### Computed volume per atom, density and formation energy of selected crystals of space group I4mm that contain oxygen

For 14 crystals of space group I4mm that contain oxygen, the volume per atom, density and formation energy given here were calculated with r2SCAN+rVV10, using the unnamed plane-wave code.

| crystal | volume per atom (Å³) | density (g/cm³) | formation energy (eV/atom) |
|---|---|---|---|
| CdCuPb2O4 | 16.631 | 8.167 | −0.96 |
| SnPbTeO2 | 19.464 | 8.284 | −1.02 |
| ZnCdPb2O4 | 17.212 | 7.913 | −1.11 |
| SnPb3O4 | 19.173 | 8.707 | −1.33 |
| MgCdPb2O4 | 17.518 | 7.288 | −1.42 |
| SrPb3O4 | 19.158 | 8.377 | −1.64 |
| Mg5CdPb6O12 | 17.567 | 6.574 | −1.71 |
| BaAl2Pb3Bi2O12 | 13.108 | 9.013 | −1.83 |
| ZrTiGe2O6 | 13.180 | 4.792 | −2.39 |
| Sr3PbO4 | 16.894 | 6.562 | −2.41 |
| BaNb2Al2Pb3O12 | 12.291 | 8.043 | −2.63 |
| ZrTiPb2O6 | 13.381 | 8.060 | −2.68 |
| BaTa2Al2Pb3O12 | 12.278 | 9.242 | −2.70 |
| BaTi2PbO6 | 12.701 | 7.011 | −3.05 |

Where the formation energy is higher, the volume per atom is mostly larger as well. CdCuPb2O4 goes against this trend. Its formation energy is higher than that of SrPb3O4, −0.96 eV/atom against −1.64 eV/atom. Yet its volume per atom is smaller, 16.631 Å³ against 19.158 Å³. Among the 4 crystals that contain barium, the volume per atom averages 12.595 Å³, while the others average 17.018 Å³.